For 16 crystals of space group F-43m that contain silicon, the maximum zone-centre phonon frequency without LO shift, band gap and minimum optical phonon frequency were calculated with PBEsol in VASP. The results are listed in the table below.

| crystal | max. phonon at Γ, no LO shift (cm⁻¹) | band gap (eV) | min. optical phonon at Γ (cm⁻¹) |
|---|---|---|---|
| SiCO4 | 1304 | 5.847 | -210 |
| SnSiO4 | 1081 | 2.967 | -119 |
| SiSn6O8 | 828 | 1.286 | -53 |
| HfSiO4 | 1071 | 4.915 | 55 |
| WSiO4 | 1066 | 0.000 | 67 |
| Mg4SiPbO8 | 742 | 1.719 | 124 |
| Si7PbC8 | 810 | 1.454 | 130 |
| TiNi4SiO8 | 759 | 0.741 | 153 |
| Si5PbN8 | 1009 | 2.271 | 176 |
| Mg4TiSiO8 | 803 | 4.650 | 185 |
| MnCoIrSi | 292 | 0.000 | 203 |
| NbFeCoSi | 297 | 0.000 | 209 |
| MnCoRuSi | 309 | 0.000 | 229 |
| FeCoRuSi | 316 | 0.000 | 235 |
| MnAlCoSi | 381 | 0.000 | 250 |
| TiSi4GeN8 | 951 | 3.041 | 261 |

SiCO4 has the highest maximum zone-centre phonon frequency without LO shift in the table (1304 cm⁻¹). The lowest maximum zone-centre phonon frequency without LO shift is found for MnCoIrSi (292 cm⁻¹). In most of the table, where the maximum zone-centre phonon frequency without LO shift is higher, the band gap is larger as well.

The tendency does not hold for WSiO4 and Mg4SiPbO8. The maximum zone-centre phonon frequency without LO shift of WSiO4, 1066 cm⁻¹, is higher than that of Mg4SiPbO8, 742 cm⁻¹, but its band gap, 0.000 eV, is smaller than the 1.719 eV of Mg4SiPbO8. Of the crystals in the table, 5 contain cobalt. Their mean maximum zone-centre phonon frequency without LO shift is 319 cm⁻¹, against 948 cm⁻¹ for the remaining crystals. Compare HfSiO4 and WSiO4. Their maximum zone-centre phonon frequencies without LO shift, 1071 cm⁻¹ and 1066 cm⁻¹, are close, while their band gaps, 4.915 eV and 0.000 eV, differ markedly. Negative entries in the phonon table stand for imaginary frequencies, which indicate that the structure is unstable in the given form.